We calculated the net spin moments per atom of 12 crystals with the Heusler structure. The method was WC. The calculations ran in FLEUR. Structure relaxation was done separately, with PBE. The column with the mean atomic mass needs no calculation. The formula determines it.

| crystal | mean atomic mass (u) | net moment per atom (μB) |
|---|---|---|
| GaCoW2 | 124.1 | 0.29 |
| Sr2SmIn | 110.1 | 1.67 |
| Sr2NdIn | 108.6 | 1.15 |
| Ni2WSb | 105.7 | 0.00 |
| Mn2FeIr | 89.5 | 1.76 |
| Zn2RhRu | 83.7 | 0.21 |
| AlFe2W | 80.6 | 0.22 |
| Mn2AlW | 80.2 | 0.23 |
| VCo2Sn | 71.9 | 0.73 |
| AlFe2Mo | 58.7 | 0.20 |
| Cr2GaCo | 58.2 | 1.40 |
| VCo2Si | 49.2 | 0.69 |

The largest net spin moment per atom in the table belongs to Mn2FeIr, at 1.76 μB. The smallest belongs to Ni2WSb, at 0.00 μB. There is no clear link between the net spin moment per atom and the mean atomic mass in this set. Averaged over the 4 crystals that contain tungsten, the net spin moment per atom is 0.18 μB. Averaged over the others, it is 0.98 μB.